For 10 crystals of two elements, the band gaps were calculated with HSE06. The calculations were performed with Quantum ESPRESSO, and the results are collected in the table. Prior to these calculations, all structures had been relaxed with PBE+D3(BJ). The mean atomic mass is not a calculated quantity. It follows directly from the chemical formula.

| crystal | structure | mean atomic mass (u) | band gap (eV) |
|---|---|---|---|
| HfS2 | CdI2 type | 81 | 1.636 |
| MgCl2 | Pmma | 32 | 5.671 |
| ZrS2 | fluorite | 52 | 0.523 |
| TiCl4 | P2/c | 38 | 3.668 |
| MgCl2 | CdI2 type | 32 | 6.887 |
| CdCl2 | R-3m | 61 | 4.621 |
| ZrS2 | CdI2 type | 52 | 1.412 |
| ZrS2 | P2_1/c | 52 | 1.378 |
| SiP2 | Pbam | 30 | 1.280 |
| MoS2 | R3m | 53 | 1.281 |

The band gap ranges from 0.523 eV for ZrS2 (fluorite) to 6.887 eV for MgCl2 (CdI2 type). The band gap does not follow the mean atomic mass in any clear way for these crystals. The 4 crystals that contain chlorine have a mean band gap of 5.212 eV, whereas the mean for the remaining crystals is 1.252 eV.